Crystals of three elements: volume per atom, formation energy, minimum optical phonon frequency and minimum direct gap

15 crystals of three elements, each with its volume per atom, formation energy, minimum optical phonon frequency and minimum direct gap. The numbers come from my PBE calculations in the unnamed code.

| crystal | structure | volume per atom (Å³) | formation energy (eV/atom) | min. optical phonon at Γ (cm⁻¹) | minimum direct gap (eV) |
|---|---|---|---|---|---|
| SnSO5 | Pnma | 15.599 | -1.2252 | -215 | 0.3 |
| ZnPb2Cl6 | I4/mmm | 24.982 | -1.0335 | -70 | 2.8 |
| TiSe2O6 | P2_1/c | 15.126 | -1.5131 | 26 | 2.6 |
| Hf3TiS8 | Pmm2 | 26.517 | -1.4023 | 44 | 1.1 |
| Zn3CdO4 | P3m1 | 13.361 | -1.2831 | 46 | 0.2 |
| ZnCd2S3 | Imm2 | 23.908 | -0.7033 | 53 | 1.2 |
| CsK5S6 | Amm2 | 33.125 | -0.9477 | 56 | 1.7 |
| ScIn5N6 | Pmm2 | 15.815 | -0.1542 | 60 | 0.2 |
| Ga5InN6 | P3m1 | 12.442 | -0.3073 | 61 | 0.7 |
| BaSb2O6 | P-31m | 16.331 | -1.8622 | 86 | 3.1 |
| Ca2SnO4 | Pbam | 13.428 | -2.4697 | 100 | 2.8 |
| Al3BiO6 | R3 | 10.305 | -2.3904 | 125 | 2.8 |
| InB3O6 | C2 | 12.448 | -2.1884 | 128 | 3.5 |
| Na3VO4 | I-42m | 15.329 | -2.1541 | 136 | 4.0 |
| NbFeSb | half-Heusler | 17.626 | -0.3452 | 201 | 1.2 |

Crystals that contain oxygen (8 of them) show a mean minimum direct gap of 2.4 eV. The others show 1.3 eV. A larger minimum direct gap tends to go with a lower formation energy, though not in every case.

One exception: NbFeSb has a larger minimum direct gap than Zn3CdO4, 1.2 eV against 0.2 eV, but its formation energy is higher, -0.3452 eV/atom against -1.2831 eV/atom. I see one more departure in ZnPb2Cl6 and Hf3TiS8. Although ZnPb2Cl6 has the larger minimum direct gap at 2.8 eV (Hf3TiS8: 1.1 eV), the formation energy of ZnPb2Cl6 is higher, at -1.0335 eV/atom compared with -1.4023 eV/atom for Hf3TiS8.

I report imaginary phonon frequencies as negative numbers here. Any such entry shows that the structure is not stable as given.